This table gives calculated density and lattice parameter a for 18 crystals with the rock-salt structure. The calculations used revTPSS and were run in VASP 6.6.1. Mean atomic masses were taken from the formulas rather than calculated.

```
crystal	density (g/cm³)	a (Å)	mean atomic mass (u)
LaBi	8.05	6.60	173.9
PbTe	8.14	6.49	167.4
BaS	4.25	6.42	84.7
SbTe	6.74	6.26	124.7
SnSb	7.06	6.09	120.2
CdTe	7.23	6.04	120.0
ScSb	5.56	5.84	83.4
ZrTe	7.36	5.82	109.4
SnAs	6.85	5.73	96.8
RbF	3.77	5.69	52.2
CdSe	6.95	5.68	95.7
AgCl	5.66	5.52	71.7
GeSe	5.99	5.52	75.8
TbO	10.40	4.82	87.5
InN	8.36	4.68	64.4
TaN	15.21	4.40	97.5
NiO	6.73	4.19	37.3
AlN	4.08	4.06	20.5
```

- Crystals with a higher mean atomic mass tend to have a larger lattice parameter a as well.
- The tendency does not hold for TaN and RbF. With 97.5 u, TaN has a higher mean atomic mass than RbF (52.2 u), while its lattice parameter a, 4.40 Å, is smaller than that of RbF (5.69 Å).
- CdSe and TaN have nearly the same mean atomic mass (95.7 u and 97.5 u) but clearly different lattice parameter a (5.68 Å and 4.40 Å).
- The range of lattice parameter a runs from 4.06 Å for AlN up to 6.60 Å for LaBi.
- Averaged over the 3 crystals that contain nitrogen, the lattice parameter a is 4.38 Å. For the others it is 5.78 Å.